Below are the isotopically pure lattice thermal conductivity at 300 K, effective hole mass and birefringence of 9 crystals of three elements. None of these numbers comes from experiment. They were all calculated in VASP at the PBEsol level.

```
crystal      structure  lattice thermal conductivity at 300 K, single isotopes (W/(m K))  hole mass (mₑ)  birefringence, extraordinary less ordinary index
NaAlO2        P4_12_12                                                              4.77           2.422                                            -0.016
TaCu3Se4         P-43m                                                              6.07           0.586                                             0.000
Sr2CaO3          P-3m1                                                              6.96           0.807                                             0.002
VCu3Se4          P-43m                                                              7.50           0.554                                             0.000
MgCdS2           I-42d                                                              8.31           0.499                                             0.002
Zn4Te3S          P-43m                                                              9.80           0.201                                             0.000
Al3InAs4         P-43m                                                             24.04           0.209                                             0.000
Ga3AlAs4         P-43m                                                             29.83           0.114                                             0.000
HfPdSi    half-Heusler                                                             42.54           0.533                                             0.000
```

For NaAlO2 the effective hole mass is 2.422 mₑ. No crystal in the table goes above that. For Ga3AlAs4 it is 0.114 mₑ, and none goes below. Now compare effective hole mass and isotopically pure lattice thermal conductivity at 300 K. Crystals with a larger effective hole mass mostly have a lower isotopically pure lattice thermal conductivity at 300 K. This is a tendency, not a strict rule. Not every pair follows the trend. For HfPdSi the effective hole mass is 0.533 mₑ and the isotopically pure lattice thermal conductivity at 300 K is 42.54 W/(m K). For Zn4Te3S they are 0.201 mₑ and 9.80 W/(m K). So HfPdSi has the larger effective hole mass, but its isotopically pure lattice thermal conductivity at 300 K is higher.